## Calculated mean nearest-neighbour distance, transverse speed of sound and Poisson's ratio of crystals that contain tantalum

Each of the 14 crystals that contain tantalum in the table was calculated with r2SCAN using the unnamed plane-wave code, and the columns give their mean nearest-neighbour distance, transverse speed of sound and Poisson's ratio.

| crystal | structure | mean nearest-neighbour distance (Å) | transverse speed of sound (km/s) | Poisson's ratio |
|---|---|---|---|---|
| TaNb2 | cubic Laves | 2.852 | 2.3 | 0.357 |
| TaAg4 | I4/m | 2.842 | 1.7 | 0.380 |
| Ta3AgPtW3 | Pmmm | 2.772 | 2.1 | 0.360 |
| Hf3TaSiGe | Aem2 | 2.697 | 3.0 | 0.214 |
| Ta2Pt | I4/mcm | 2.688 | 2.5 | 0.304 |
| Sr2TiTaNi2As4 | C222 | 2.645 | 2.1 | 0.329 |
| Ta4NiPt | I422 | 2.622 | 2.5 | 0.308 |
| TaNbGe | P3m1 | 2.619 | 1.9 | 0.396 |
| Hf3TaSiC | Aem2 | 2.524 | 3.1 | 0.220 |
| Ta2SeSN2 | P4mm | 2.323 | 2.5 | 0.358 |
| Ta2NbC3 | P-3m1 | 2.226 | 4.3 | 0.222 |
| Hf3Ta5N8 | Amm2 | 2.214 | 3.6 | 0.248 |
| Ta3Mo3CN5 | P2 | 2.192 | 4.4 | 0.236 |
| TaVC2 | P-3m1 | 2.174 | 4.3 | 0.241 |

The highest transverse speed of sound in the table belongs to Ta3Mo3CN5 (4.4 km/s), the lowest to TaAg4 (1.7 km/s). Crystals with a higher Poisson's ratio tend to have a lower transverse speed of sound, although the trend is not without exceptions. TaVC2 and Hf3TaSiGe show that the rule can fail. The Poisson's ratio is higher for TaVC2 (0.241) than for Hf3TaSiGe (0.214), whereas the transverse speed of sound is higher for TaVC2 (4.3 km/s) than for Hf3TaSiGe (3.0 km/s). Another case of this kind is Ta2SeSN2 compared with Sr2TiTaNi2As4. Although the Poisson's ratio of Ta2SeSN2 (0.358) is higher than that of Sr2TiTaNi2As4 (0.329), the transverse speed of sound of Ta2SeSN2 (2.5 km/s) is higher than that of Sr2TiTaNi2As4 (2.1 km/s). In Poisson's ratio, Hf3TaSiC and Ta2NbC3 hardly differ (0.220 against 0.222). In transverse speed of sound, however, they are well apart, at 3.1 km/s and 4.3 km/s.